Formation energy and volume per atom for a set of crystals of space group Cm that contain silicon

For 10 crystals of space group Cm that contain silicon, I calculated the formation energy and volume per atom with PBEsol in VASP. The results are in the table below.

| crystal | formation energy (eV/atom) | volume per atom (Å³) |
|---|---|---|
| Nb3Si3C5 | 0.015 | 10.5 |
| Si5SnC4 | 0.507 | 13.0 |
| CoNiRu2Si8 | −0.496 | 13.5 |
| NiPdPt6Si8 | −0.707 | 14.5 |
| Si5GeC2 | 0.427 | 15.1 |
| Pt4Si3Ge | −0.675 | 15.2 |
| Si9SnC2 | 0.226 | 17.2 |
| Si2SnPbC2 | 0.398 | 18.0 |
| Li4La4Si5Ge | −0.662 | 20.4 |
| Ag2HgSiTe2SeO | −0.354 | 26.1 |

At 0.507 eV/atom, the formation energy of Si5SnC4 is the highest in the table. That of NiPdPt6Si8, at −0.707 eV/atom, is the lowest. The volume per atom does not follow the formation energy in any clear way here. Taking separately the 5 crystals that contain carbon, I find a mean formation energy of 0.315 eV/atom, compared with −0.579 eV/atom for the other crystals.